**Point defects in crystals that contain nitrogen, calculated distance to the site's neighbours and maximum gap near the Fermi level**

Below are 14 point defects in crystals that contain nitrogen with their distance to the site's neighbours and maximum gap near the Fermi level. All values were calculated with r2SCAN using VASP 6.6.1.

```
crystal,crystal structure,defect,mean distance to neighbours (Å),max. gap near the Fermi level (eV)
Ga2B3N5,Cm,"Sn-doped, cell of 30 atoms",2.05,2.511
As2PN5,Cm,12.5% Ge,1.82,2.342
Zr3Si3N8,R3,"Ge-doped, cell of 28 atoms",2.38,0.638
AlGa3In2N6,P3m1,"O-doped, cell of 36 atoms",2.06,0.597
AlGa2N3,Immm,16.7% C,2.10,0.765
AlN,zinc blende,"C-doped, cell of 54 atoms",1.95,2.974
GaAlN2,P3m1,"Si-doped, cell of 48 atoms",1.80,2.793
Sc5Al3N8,P-6m2,12.5% C,2.15,0.669
PtN2,Pa-3,"Ir-doped, cell of 24 atoms",2.07,1.109
GaIn3N4,Pm,"Cd-doped, cell of 32 atoms",2.27,0.350
YInN2,P-3m1,5.56% O,2.44,1.252
AlB3N4,P-4m2,8.33% Hg,2.02,2.709
ScIn3N4,Pm,"Hf-doped, cell of 32 atoms",2.06,0.946
SiGe5N8,Pm,"Sb-doped, cell of 28 atoms",2.04,2.111
```

Of all entries, C-doped AlN has the largest maximum gap near the Fermi level, at 2.974 eV, and Cd-doped GaIn3N4 the smallest, at 0.350 eV. On the whole, as maximum gap near the Fermi level rises, distance to the site's neighbours falls, with some departures. An exception: YInN2 with 5.56% O, with maximum gap near the Fermi level 1.252 eV, has a distance to the site's neighbours of 2.44 Å, while O-doped AlGa3In2N6, with maximum gap near the Fermi level 0.597 eV, has 2.06 Å. So YInN2 with 5.56% O has the larger maximum gap near the Fermi level, but its distance to the site's neighbours is larger.